Here we look at 7 point defects in crystals that contain cadmium. Their distance to the site's neighbours, change in volume per atom and substitution energy, given in the table, come from calculations with SevenNet-0 carried out in SevenNet.

```
crystal     crystal structure                      defect  mean distance to neighbours (Å)  change in volume (%)  substitution energy (eV)
Mg2Zn3CdO6               P3m1   H-doped, cell of 36 atoms                           2.0814                   0.7                     4.487
CdO                 rock salt  Cu-doped, cell of 32 atoms                           2.2433                  -1.4                     1.536
ZnCdSi2P4                 I-4  Au-doped, cell of 40 atoms                           2.4427                  -0.8                     0.232
Cd2HgTe3                   Pm  In-doped, cell of 24 atoms                           2.8974                   0.5                     0.165
MgCdTe2                 P-4m2   I-doped, cell of 32 atoms                           3.0372                   0.5                    -0.157
MgZnCdO3                 P3m1   F-doped, cell of 24 atoms                           2.3819                   1.0                    -0.298
Cd3TeSeS                 P3m1   I-doped, cell of 24 atoms                           3.0257                   0.5                    -0.326
```

The substitution energy is highest for H-doped Mg2Zn3CdO6, at 4.487 eV, and lowest for I-doped Cd3TeSeS, at -0.326 eV. Broadly speaking, the crystals with a larger distance to the site's neighbours are those with a lower substitution energy, though the link is a tendency rather than a rule. A case that runs against it is In-doped Cd2HgTe3, whose distance to the site's neighbours of 2.8974 Å exceeds the 2.3819 Å of F-doped MgZnCdO3, while its substitution energy of 0.165 eV is higher than the value for F-doped MgZnCdO3, -0.298 eV. For the 3 crystals that contain oxygen, the substitution energy averages 1.908 eV, whereas the remaining crystals have a mean of -0.021 eV.

In what follows the defects are neutral, and the energies assume that atoms are exchanged with the pure elements.